For 13 crystals that contain zinc, the density and mean nearest-neighbour distance were calculated with r2SCAN+rVV10, using VASP 6.6.1, and the results are collected in the following table. The column of mean atomic mass is obtained from the formula of each crystal rather than from the calculations.

```
crystal               density (g/cm³)  mean atomic mass (u)  mean nearest-neighbour distance (Å)
ZrZnIr2 (Heusler)              14.411                135.26                               2.7255
ZnHg4S5 (R3m)                   6.991                102.80                               2.4752
Zn2C (antifluorite)             6.945                 47.59                               2.2298
LaZn (CsCl type)                6.517                102.14                               3.2336
ZnSnN2 (R3m)                    6.503                 53.03                               2.0396
ZnPbTeSe (P3m1)                 5.993                119.79                               2.6314
ZnGeN2 (R3m)                    5.955                 41.51                               1.8778
ZnSn3O4 (Amm2)                  5.898                 60.69                               2.0942
ZnPbSe2 (P-6m2)                 5.821                107.63                               2.5804
ZnCd2Te3 (I-4m2)                5.738                112.17                               2.7390
NaZnN (half-Heusler)            4.688                 34.13                               2.2751
Zn2CrSe4 (P-42m)                4.566                 71.23                               2.3694
ZnS (zinc blende)               4.183                 48.72                               2.3246
```

Of the crystals listed, LaZn has the largest mean nearest-neighbour distance, at 3.2336 Å, and ZnGeN2 the smallest mean nearest-neighbour distance, at 1.8778 Å. In general, the mean nearest-neighbour distance increases with the mean atomic mass, although the correspondence is not strict. ZnSnN2 departs from this tendency. Its mean atomic mass is higher than that of NaZnN (53.03 u against 34.13 u), yet its mean nearest-neighbour distance is smaller (2.0396 Å against 2.2751 Å). With a mean atomic mass of 102.80 u, ZnHg4S5 closely matches LaZn (102.14 u), but the mean nearest-neighbour distance of ZnHg4S5, 2.4752 Å, is clearly distinct from the 3.2336 Å of LaZn.